For 10 crystals of space group P-3m1 that contain oxygen, the band gap and lattice parameter a were calculated with WC in Quantum ESPRESSO, and the results are collected below. Unlike the other columns, the mean atomic mass is not calculated but taken from the chemical formula.

| crystal | band gap (eV) | mean atomic mass (u) | a (Å) |
|---|---|---|---|
| AlGaCu2O4 | 1.310 | 36 | 2.9129 |
| AlInCu2O4 | 0.675 | 42 | 3.0656 |
| ScGaCu2O4 | 1.007 | 38 | 3.0869 |
| Mg3SeO2 | 0.000 | 31 | 3.2825 |
| Lu2O3 | 4.348 | 80 | 3.5101 |
| Cd3SeO2 | 0.000 | 75 | 3.5369 |
| Ca3SeO2 | 1.137 | 39 | 3.6073 |
| Y2O3 | 4.130 | 45 | 3.6389 |
| La2O3 | 3.788 | 65 | 3.9131 |
| Ba3SeO2 | 1.347 | 87 | 4.1089 |

Among these crystals, AlGaCu2O4 has the smallest lattice parameter a, 2.9129 Å, and Ba3SeO2 the largest, 4.1089 Å. On the whole, the mean atomic mass is higher where the lattice parameter a is larger, although the rule is not strict. Not every pair fits, however. Compared with Lu2O3, Y2O3 has the larger lattice parameter a, 3.6389 Å against 3.5101 Å, and still its mean atomic mass of 45 u is lower than the 80 u of Lu2O3. Mg3SeO2 and AlInCu2O4 also go against the tendency. With 3.2825 Å for Mg3SeO2 and 3.0656 Å for AlInCu2O4, Mg3SeO2 has the larger lattice parameter a, and yet its mean atomic mass of 31 u is lower than that of AlInCu2O4 at 42 u.

The band gaps here come from WC, which usually places them below the measured ones.